## Band gap and density of crystals that contain bromine

Using PBEsol in VASP, we obtained the band gap and density of 11 crystals that contain bromine. The table shows them.

| crystal | structure | band gap (eV) | density (g/cm³) |
|---|---|---|---|
| Li3IBr2 | I4/mmm | 4.32 | 3.9 |
| Rb2SnBrCl5 | I4mm | 2.06 | 3.4 |
| TiNbBr2N2 | P-6m2 | 0.00 | 5.1 |
| CsRbGeI3Br3 | C2 | 0.00 | 4.6 |
| NaLi3AgBr2Cl3 | Imm2 | 2.86 | 3.5 |
| MgHgSbBr | R3m | 0.00 | 5.1 |
| Cu2BrCl | Amm2 | 0.00 | 5.9 |
| K3LaBr6 | Fm-3m | 3.77 | 2.9 |
| K6BrCl5 | Cmmm | 4.36 | 2.5 |
| Cs2Cd2I5Br | I4/mmm | 0.00 | 5.0 |
| Mg2MoBrN2 | P-6m2 | 0.00 | 5.1 |

For density, Cu2BrCl stands at the top with 5.9 g/cm³. K6BrCl5 stands at the bottom with 2.5 g/cm³. Crystals with a larger band gap tend to have a lower density. Li3IBr2 and Rb2SnBrCl5 go against this trend. The band gap of Li3IBr2 is larger (4.32 eV against 2.06 eV). Yet its density is higher: 3.9 g/cm³ against 3.4 g/cm³. Li3IBr2 and K6BrCl5 nearly match in band gap: 4.32 eV against 4.36 eV. In density they do not: 3.9 g/cm³ against 2.5 g/cm³.